## Substitution energy and distance to the site's neighbours in point defects in crystals that contain silicon

The following table gives substitution energy and distance to the site's neighbours for 9 point defects in crystals that contain silicon. Each value is a calculated one. The method is MACE-MPA-0, and the program is MACE 0.3.16.

| crystal | crystal structure | defect | substitution energy (eV) | mean distance to neighbours (Å) |
|---|---|---|---|---|
| CoSi | CsCl type | Fe-doped, cell of 32 atoms | -0.453 | 2.36 |
| MgCu2SiSe4 | Pmn2_1 | S-doped, cell of 32 atoms | -0.273 | 2.32 |
| CrCo2Si | Heusler | Fe-doped, cell of 32 atoms | -0.204 | 2.42 |
| TiCoSi | P-62m | Ni-doped, cell of 27 atoms | -0.064 | 2.65 |
| RuSi | CsCl type | V-doped, cell of 32 atoms | 0.173 | 2.56 |
| Ru4Si3Ge | R3 | Co-doped, cell of 32 atoms | 0.275 | 2.68 |
| CoNiPt2Si4 | Pm | Cu-doped, cell of 32 atoms | 1.278 | 2.56 |
| Co4Si3Ge | R3 | Al-doped, cell of 32 atoms | 1.907 | 2.61 |
| TiTaNbSi6 | P2 | In-doped, cell of 36 atoms | 2.143 | 2.77 |

- The distance to the site's neighbours is largest for In-doped TiTaNbSi6, at 2.77 Å. It is smallest for S-doped MgCu2SiSe4, at 2.32 Å.
- The distance to the site's neighbours and the substitution energy tend to rise together. A larger distance to the site's neighbours usually goes with a higher substitution energy.
- An exception is Ni-doped TiCoSi. Its distance to the site's neighbours of 2.65 Å is larger than the 2.56 Å of Cu-doped CoNiPt2Si4. Its substitution energy of -0.064 eV is lower than the 1.278 eV of Cu-doped CoNiPt2Si4.
- Co-doped Ru4Si3Ge and Al-doped Co4Si3Ge also break the trend. Co-doped Ru4Si3Ge has the larger distance to the site's neighbours, 2.68 Å compared with 2.61 Å. But its substitution energy, 0.275 eV, is lower than the 1.907 eV of Al-doped Co4Si3Ge.